## Table of band gap, effective hole mass and effective electron mass for crystals of three elements

Quantum ESPRESSO was used with PBEsol+D3(BJ) to calculate band gap, effective hole mass and effective electron mass. The calculations cover 8 crystals of three elements. The table below gives the results. The calculations start from structures that had already been relaxed with PBEsol. Mean atomic masses are taken from the chemical formulas. They are not outputs of the calculations.

```
crystal	mean atomic mass (u)	band gap (eV)	hole mass (mₑ)	electron mass (mₑ)
Ga6As5P (P3m1)	69	0.582	0.092	0.039
Al5C3N (P6_3mc)	21	0.734	0.853	0.344
CaBe2P2 (P-3m1)	24	0.621	0.263	0.422
SrGa2As2 (P2_1/c)	75	0.937	0.560	0.309
KLaTe2 (R-3m)	108	1.549	0.470	0.537
KLaS2 (R-3m)	61	2.545	0.765	0.669
CaZn2P2 (P-3m1)	47	0.729	0.216	0.325
CaCd2P2 (P-3m1)	65	0.850	0.170	0.107
```

The effective electron mass ranges from 0.039 mₑ for Ga6As5P to 0.669 mₑ for KLaS2. As a rule, the effective electron mass is larger in crystals whose effective hole mass is larger. The tendency does not hold for every pair. For Al5C3N, the effective hole mass is larger than for KLaTe2 (0.853 mₑ and 0.470 mₑ), but the effective electron mass is smaller (0.344 mₑ and 0.537 mₑ). Measured band gaps are usually larger than those calculated with PBEsol+D3(BJ).